Films that contain gallium, with calculated electron affinity, ionisation energy and minimum direct gap

Calculations with r2SCAN+D3(BJ) in GPAW gave the electron affinity, ionisation energy and minimum direct gap of 15 films that contain gallium, which are collected in the table. Before these calculations, the structures were relaxed with PBE, which is not the method used here.

| crystal | crystal structure | film | electron affinity (eV) | ionisation energy (eV) | minimum direct gap (eV) |
|---|---|---|---|---|---|
| GaInAs2(11-20) | P3m1 | 4.2 Å | 3.641 | 5.68 | 2.03 |
| Ga4BiSbP2(11-20) | – | 8 Å, Bi at the surface | 3.662 | 4.86 | 1.39 |
| GaCuSe2(110) | I-42d | 10.0 Å | 4.175 | 5.34 | 1.17 |
| GaSb(110) | zinc blende | 8.8 Å | 4.036 | 4.79 | 1.16 |
| Ga2Se3(010) | Cc | 6.0 Å | 4.106 | 5.88 | 1.93 |
| Al5Ga5As6P4(11-20) | – | 10 Å, P at the surface | 4.392 | 5.55 | 1.37 |
| Ga2O3(100) | C2/m | 12.1 Å | 4.825 | 7.42 | 2.60 |
| Ga2S3(11-20) | R-3c | 6.2 Å | 4.905 | 6.46 | 1.55 |
| Ga3Sb2P(100) | I-4m2 | 6.3 Å | 4.665 | 4.82 | 0.46 |
| Ga4SbAsP2(11-20) | – | 8 Å, As at the surface | 3.904 | 5.41 | 1.62 |
| GaN(001) | rock salt | 10.7 Å | 4.738 | 4.89 | 1.88 |
| GaInAsP(11-20) | P3m1 | 8.3 Å | 3.785 | 5.52 | 1.74 |
| Al3Ga2As3P2(100) | Imm2 | 8.0 Å | 4.108 | 5.65 | 1.54 |
| GaAlN2(11-20) | P3m1 | 7.9 Å | 3.408 | 5.93 | 2.52 |
| GaIn2As3(11-20) | P3m1 | 4.3 Å | 3.616 | 5.43 | 1.98 |

Among these crystals the ionisation energy is highest for Ga2O3(100) (7.42 eV) and lowest for GaSb(110) (4.79 eV). In general, the ionisation energy is higher where the minimum direct gap is larger. An exception is found in GaN(001) and Al5Ga5As6P4(11-20): the minimum direct gap of GaN(001) is larger (1.88 eV against 1.37 eV), but its ionisation energy of 4.89 eV is lower than the 5.55 eV of Al5Ga5As6P4(11-20). For the 4 entries that contain antimony, the mean ionisation energy comes to 4.97 eV. The rest of the table averages 5.80 eV.